You'll find 12 crystals of space group R-3 listed below together with their volume per atom, electronic permittivity and static permittivity, each calculated with PBEsol using VASP 6.6.1.

```
crystal,volume per atom (Å³),electronic relative permittivity,static relative permittivity
VInO3,23.97,3.5,5.8
NaBiF6,16.47,2.1,4.3
SrSnO3,14.70,3.9,10.9
TiGeO3,14.01,6.2,28.2
CaSnO3,13.38,3.9,10.8
BaTiB2O6,11.98,4.2,18.1
Sr2TaAlO6,11.76,4.4,24.8
YAl3O6,10.94,3.3,11.3
NaLiN2O6,10.80,2.5,6.2
CaMgC2O6,10.62,2.8,7.8
MgGeO3,9.78,3.6,10.7
Li8PbO6,9.22,3.7,12.4
```

Of all the crystals here, VInO3 has the largest volume per atom (23.97 Å³) and Li8PbO6 the smallest (9.22 Å³). Comparing volume per atom with static permittivity across these crystals, I find no recognisable pattern. It is worth keeping in mind that some of these crystals exist only on paper, and calculations of this sort don't reveal which can be made.